**Ionisation energy, electron affinity and band gap of films with (11-20) faces, calculated values**

The table below lists the ionisation energy, electron affinity and band gap of 15 films with (11-20) faces. I calculated all values with HSE06@PBE in GPAW 26.7.0. I took the crystal structures from earlier relaxations with PBEsol.

\begin{tabular}{lrrrrr}
\hline
crystal & crystal structure & film & ionisation energy (eV) & electron affinity (eV) & band gap (eV) \\
\hline
MgO(11-20) & P6\_3/mmc & 8.7 Å & 6.57 & 2.0 & 4.61 \\
SiC(11-20) & wurtzite & 6.2 Å, H-capped & 5.93 & 1.5 & 4.42 \\
La2O3(11-20) & P-3m1 & 5.9 Å & 4.79 & 1.0 & 3.74 \\
Mg3Te2S(11-20) & P3m1 & 4.4 Å & 6.27 & 2.8 & 3.44 \\
Zn2CdHgS4(11-20) & P3m1 & 5.9 Å & 6.70 & 3.7 & 3.02 \\
GaAlN2(11-20) & P3m1 & 4.7 Å & 6.33 & 3.5 & 2.82 \\
MgCdTe2(11-20) & P3m1 & 11.4 Å & 6.01 & 3.3 & 2.68 \\
CdPbSeS(11-20) & R3m & 4.1 Å & 5.62 & 3.0 & 2.59 \\
CaMgS2(11-20) & R-3m & 5.7 Å & 4.96 & 2.5 & 2.50 \\
MgPbSeS(11-20) & R3m & 8.0 Å & 5.49 & 3.1 & 2.43 \\
NaInSe2(11-20) & R-3m & 6.0 Å & 5.28 & 3.5 & 1.81 \\
K3Na2Bi5S10(11-20) & – & 10 Å, Na at the surface & 5.21 & 3.5 & 1.73 \\
Na4HgP2(11-20) & R-3m & 12.4 Å & 3.98 & 2.7 & 1.32 \\
Ge2TeS(11-20) & R3m & 8.0 Å & 4.99 & 3.8 & 1.20 \\
CaMg2Bi2(11-20) & P-3m1 & 9.5 Å & 4.30 & 3.2 & 1.10 \\
\hline
\end{tabular}

In most cases, the crystal with the larger band gap also has the higher ionisation energy. I note an exception in La2O3(11-20) and CdPbSeS(11-20): La2O3(11-20) has the larger band gap (3.74 eV, against 2.59 eV for CdPbSeS(11-20)), while its ionisation energy of 4.79 eV is lower than the 5.62 eV of CdPbSeS(11-20). The mean band gap is 1.62 eV among the 3 crystals that contain sodium and 2.88 eV among the others.